For 10 films that contain silicon, electron affinity, minimum direct gap and ionisation energy were calculated with RPBE in SIESTA 5.4.2. The table sums up what came out. Structural relaxation was done separately and earlier, with PBE.

```
crystal          crystal structure             film  electron affinity (eV)  minimum direct gap (eV)  ionisation energy (eV)
Sc2TiSiO7(010)                  Cm           13.2 Å                     2.3                      3.7                    5.97
HfSiO4(001)                 I4_1/a            7.9 Å                     2.6                      4.7                    7.19
SiGe(11-20)                   P3m1  4.0 Å, H-capped                     2.7                      2.3                    4.98
Si2N2O(110)                 Cmc2_1           14.2 Å                     2.9                      3.8                    6.58
TiSiC2(11-20)               P6_3mc            8.0 Å                     3.0                      1.0                    3.90
Si3Ge2Sn(11-20)               P3m1  6.1 Å, H-capped                     3.1                      1.6                    4.70
ZnSiN2(11-20)                 P3m1            9.2 Å                     3.7                      1.1                    4.83
ZrSiO4(110)               I4_1/amd            4.7 Å                     3.7                      3.9                    7.58
SiGeN2O(010)                    Cm            9.0 Å                     4.4                      1.9                    6.27
SnSiO4(100)                 Pmn2_1            7.5 Å                     5.8                      0.4                    6.16
```

The largest minimum direct gap in the table belongs to HfSiO4(001), at 4.7 eV, and the smallest to SnSiO4(100), at 0.4 eV. In most cases a larger minimum direct gap goes along with a higher ionisation energy. The trend breaks for Si3Ge2Sn(11-20) and SnSiO4(100). With 1.6 eV against 0.4 eV, the minimum direct gap of Si3Ge2Sn(11-20) is larger, while its ionisation energy of 4.70 eV is lower than the 6.16 eV of SnSiO4(100). Taking the 6 crystals that contain oxygen as one group, their mean minimum direct gap is 3.1 eV, while the rest of the table averages 1.5 eV.